**Calculated mean nearest-neighbour distance, surface energy and work function of films with (10-10) faces**

The following entries cover 8 films with (10-10) faces. Their mean nearest-neighbour distance, surface energy and work function are calculated values, obtained with PBE in VASP.

<table>
<tr><th>crystal</th><th>crystal structure</th><th>film</th><th>mean nearest-neighbour distance (Å)</th><th>surface energy (J/m²)</th><th>work function (eV)</th></tr>
<tr><td>LaY(10-10)</td><td>NiAs type</td><td>9.6 Å</td><td>3.576</td><td>0.875</td><td>3.179</td></tr>
<tr><td>TiS(10-10)</td><td>NiAs type</td><td>8.5 Å</td><td>2.400</td><td>1.075</td><td>3.884</td></tr>
<tr><td>GaAlN2(10-10)</td><td>R-3m</td><td>5.1 Å</td><td>1.834</td><td>1.961</td><td>4.006</td></tr>
<tr><td>LaZnNi(10-10)</td><td>P-62m</td><td>12.6 Å</td><td>2.709</td><td>1.128</td><td>2.716</td></tr>
<tr><td>AlIn2P3(10-10)</td><td>P-3m1</td><td>9.9 Å</td><td>2.523</td><td>0.485</td><td>4.355</td></tr>
<tr><td>AuPdSn2(10-10)</td><td>P-3m1</td><td>3.7 Å</td><td>2.714</td><td>0.621</td><td>4.332</td></tr>
<tr><td>NiPt(10-10)</td><td>R-3m</td><td>4.7 Å</td><td>2.491</td><td>1.873</td><td>5.159</td></tr>
<tr><td>Nb2SiN3(10-10)</td><td>P-3m1</td><td>5.0 Å</td><td>1.926</td><td>1.664</td><td>3.978</td></tr>
</table>

- In this table the highest surface energy belongs to GaAlN2(10-10) (1.961 J/m²) and the lowest to AlIn2P3(10-10) (0.485 J/m²).
- On the whole, the mean nearest-neighbour distance is smaller where the surface energy is higher.
- One exception is LaY(10-10): its surface energy of 0.875 J/m² is higher than the 0.485 J/m² of AlIn2P3(10-10), but its mean nearest-neighbour distance, 3.576 Å, is larger than that of AlIn2P3(10-10), 2.523 Å.